Calculations with PBE+D3(BJ) in VASP were carried out for 17 crystals that contain indium. The table lists the resulting volume per atom and density. The mean atomic mass listed was obtained from the formula of each crystal.

| crystal | structure | volume per atom (Å³) | mean atomic mass (u) | density (g/cm³) |
|---|---|---|---|---|
| KInSn | half-Heusler | 32.95 | 91 | 4.6 |
| GaInTe2 | P-6m2 | 32.33 | 110 | 5.6 |
| LiInBi8Te14 | P2/m | 32.23 | 149 | 7.7 |
| InTlTe3 | R3m | 30.51 | 140 | 7.6 |
| In2Te3 | P-3m1 | 30.38 | 122 | 6.7 |
| In2Sb2Te5Se | Cm | 29.87 | 119 | 6.6 |
| InBiTe2S | Cm | 29.11 | 122 | 7.0 |
| InSbTe2Se | R3m | 29.04 | 114 | 6.5 |
| AlInBiSb | Pmm2 | 27.00 | 118 | 7.3 |
| InCuTe2 | P-4m2 | 26.99 | 108 | 6.7 |
| Ga2In2TeSeS2 | P3m1 | 26.59 | 80 | 5.0 |
| GaIn3As3P | Amm2 | 26.37 | 84 | 5.3 |
| In2SeS | P-1 | 24.63 | 85 | 5.7 |
| AlInSe3 | Cm | 23.94 | 76 | 5.3 |
| InAs | NiAs type | 23.11 | 95 | 6.8 |
| In4O3 | P2_1/m | 17.21 | 72 | 7.0 |
| InB5N6 | R32 | 10.07 | 21 | 3.5 |

In most cases, the crystals with the higher mean atomic mass also showed the larger volume per atom. Against the tendency, InBiTe2S shows a higher mean atomic mass than KInSn (122 u vs. 91 u), while its volume per atom is smaller (29.11 Å³ vs. 32.95 Å³). The volume per atom was largest for KInSn (32.95 Å³) and smallest for InB5N6 (10.07 Å³).